Table of defect formation energy and maximum shift of a host atom for lithium interstitials in crystals that contain phosphorus

This table holds calculated values, not measured ones: the defect formation energy and maximum shift of a host atom of 9 lithium interstitials in crystals that contain phosphorus, obtained with MACE-MPA-0 in MACE 0.3.16.

| crystal | crystal structure | defect | defect formation energy (eV) | max. shift of a host atom (Å) |
|---|---|---|---|---|
| Al4PN3 | P3m1 | Li interstitial, cell of 33 atoms | 0.718 | 0.080 |
| AlP | zinc blende | Li interstitial, cell of 33 atoms | 0.324 | 0.072 |
| AlInAsP | Pmm2 | Li interstitial, cell of 33 atoms | -0.399 | 0.124 |
| NiSi3P4 | Fmm2 | Li interstitial, +0.75% biaxial strain in the (110) plane, cell of 33 atoms | 0.503 | 0.130 |
| Al2AsP | P3m1 | Li interstitial, cell of 37 atoms | -0.451 | 0.107 |
| AlBP2 | R3m | Li interstitial, cell of 29 atoms | -0.276 | 0.087 |
| Al3As2P | C222 | Li interstitial, cell of 25 atoms | -0.222 | 0.071 |
| Sr2Au2AsP | P-6m2 | Li interstitial, cell of 25 atoms | 1.022 | 0.410 |
| AlIn3P4 | P-43m | Li interstitial, cell of 33 atoms | -0.408 | 0.085 |

Knowing the defect formation energy of a crystal in this table tells me little about its maximum shift of a host atom. I find the largest maximum shift of a host atom for the Li interstitial in Sr2Au2AsP, 0.410 Å, and the smallest for the Li interstitial in Al3As2P, 0.071 Å. I treat the defects as neutral and give their energies for exchange of atoms with the pure elements.